Computed volume per atom and elastic constant C33 of selected crystals of four elements

Calculations with PET-OMat-S in UPET provide the volume per atom and elastic constant C33 of the 10 crystals of four elements compiled below.

```
crystal      structure  volume per atom (Å³)  C33 (GPa)
BaNa2NCl        P4/mmm                  24.9         66
ZnAg2SiSe4         I-4                  24.9         60
CoCu2PbSe4       I-42m                  23.6         59
Ga5SbAs3P          R3m                  24.4        123
Li2TaAsO6           R3                   9.8        318
Al4CoNiCu2      P4/mmm                  12.5        162
Ni3CuAu2Sn6      P-3m1                  19.5        163
V2GaNiN         P4/mmm                  11.7        266
Li2CrCoP2        P-4m2                  13.9        102
MnZn3Cd2O6        P3m1                  14.2        178
```

The elastic constant C33 ranges from 59 GPa for CoCu2PbSe4 to 318 GPa for Li2TaAsO6. Crystals with a higher elastic constant C33 tend to have a smaller volume per atom. The tendency does not hold for BaNa2NCl relative to CoCu2PbSe4: with 66 GPa against 59 GPa, BaNa2NCl has the higher elastic constant C33, but its volume per atom of 24.9 Å³ is larger than that of CoCu2PbSe4, 23.6 Å³. For Al4CoNiCu2 and Ni3CuAu2Sn6, the elastic constant C33 is almost the same (162 GPa versus 163 GPa), whereas the volume per atom differs distinctly (12.5 Å³ versus 19.5 Å³).